# Computed formation energy, density and volume per atom for crystals that contain copper

The values in this table come from LDA calculations in SIESTA 5.4.2 and cover the formation energy, density and volume per atom of 11 crystals that contain copper. We take the mean atomic mass from the formula, not from the calculations.

| crystal | structure | mean atomic mass (u) | formation energy (eV/atom) | density (g/cm³) | volume per atom (Å³) |
|---|---|---|---|---|---|
| AlCuAg | P3m1 | 66.1 | -0.023 | 7.80 | 14.1 |
| SrCu2Ge2 | I4/mmm | 72.0 | -0.417 | 6.85 | 17.5 |
| ZnCu2PbSe2S2 | Fmm2 | 77.7 | -0.307 | 5.97 | 21.6 |
| Mg3CuO4 | Cm | 25.1 | -2.522 | 3.86 | 10.8 |
| CuPd5Sn6 | P-3m1 | 109.0 | -0.427 | 9.46 | 19.1 |
| CaZnCu4 | P-6m2 | 59.9 | -0.135 | 6.99 | 14.2 |
| ZrZnCu2 | Heusler | 70.9 | -0.290 | 8.66 | 13.6 |
| Co2CuAg3 | P2/m | 84.2 | 0.407 | 10.38 | 13.5 |
| Ta2CuW | P4/mmm | 152.3 | 0.038 | 16.66 | 15.2 |
| AlCuAg | Imma | 66.1 | -0.157 | 8.01 | 13.7 |
| MnCu2SnS4 | I-42m | 53.6 | -0.474 | 4.68 | 19.0 |

The table shows a tendency for the mean atomic mass to increase along with the density. Counter to this tendency, the mean atomic mass of AlCuAg (Imma) (66.1 u) is lower than that of ZnCu2PbSe2S2 (77.7 u), even though the density of AlCuAg (Imma) is higher (8.01 g/cm³ vs 5.97 g/cm³). The heavier atoms of ZnCu2PbSe2S2 would on their own raise the density, but the volume per atom of ZnCu2PbSe2S2, 21.6 Å³, exceeds that of AlCuAg (Imma), 13.7 Å³, by enough to make ZnCu2PbSe2S2 the less dense crystal. Of all entries, Ta2CuW reaches the highest density (16.66 g/cm³), while Mg3CuO4 shows the lowest (3.86 g/cm³).